This file covers 11 crystals of three elements. Their density and mean nearest-neighbour distance are results of calculations with PBEsol in Quantum ESPRESSO 7.5, not measured values.

```
crystal   structure  density (g/cm³)  mean nearest-neighbour distance (Å)
Ca4HfN4         P-1              4.4                                 2.21
HfCo2Pt2     I4/mmm             15.0                                 2.54
Zn2CdO3          R3              6.1                                 2.00
MgCd3Se4       Cmmm              6.4                                 2.78
AlIn2P3        P3m1              4.1                                 2.46
AlB3N4           Pm              3.2                                 1.54
Al2BiP          R3m              4.8                                 2.47
Cr8CN3         C222              6.9                                 1.89
Zr5HfN6       P-6m2              8.5                                 2.27
Sr2SO        P4/mmm              4.2                                 2.81
In2AuSb3       Imm2              6.8                                 2.71
```

No systematic connection between the mean nearest-neighbour distance and the density is apparent in these data.